# Calculated mean nearest-neighbour distance and density of crystals of space group R-3m that contain gold

Calculated values of mean nearest-neighbour distance and density are tabulated for 14 crystals of space group R-3m that contain gold. The method is MACE-MPA-0 and the program MACE 0.3.16. Unlike the other columns, the mean atomic mass comes directly from the formula.

| crystal | mean atomic mass (u) | mean nearest-neighbour distance (Å) | density (g/cm³) |
|---|---|---|---|
| BeAu4S6 | 89.9 | 2.3918 | 6.475 |
| Rb3Au3Sb2 | 136.4 | 3.0803 | 6.477 |
| Al2In2CoAu | 89.9 | 2.5371 | 7.544 |
| YAuO2 | 79.5 | 2.1039 | 7.725 |
| CuAuO2 | 73.1 | 1.9238 | 8.320 |
| Al2Tl2CoAu | 119.8 | 2.5920 | 9.263 |
| Hf2Al3Au | 105.8 | 2.7788 | 10.039 |
| BaAu4P2 | 141.0 | 2.7290 | 10.866 |
| La2AlAgAu4 | 150.1 | 2.8936 | 10.894 |
| AgAuPdSn | 132.5 | 2.8639 | 11.961 |
| Zn4CdAu2Pt | 120.4 | 2.6678 | 12.283 |
| Ni3Au3Sn2 | 125.6 | 2.6386 | 12.377 |
| AgAu | 152.4 | 2.9376 | 14.099 |
| Au3Pt2 | 196.2 | 2.8548 | 19.227 |

Rb3Au3Sb2 has the largest mean nearest-neighbour distance in the table (3.0803 Å) and CuAuO2 the smallest (1.9238 Å). Where the mean nearest-neighbour distance is larger, the mean atomic mass is mostly higher too. Rb3Au3Sb2 and Au3Pt2 go against this: Rb3Au3Sb2 has the larger mean nearest-neighbour distance (3.0803 Å against 2.8548 Å), yet its mean atomic mass is lower (136.4 u against 196.2 u).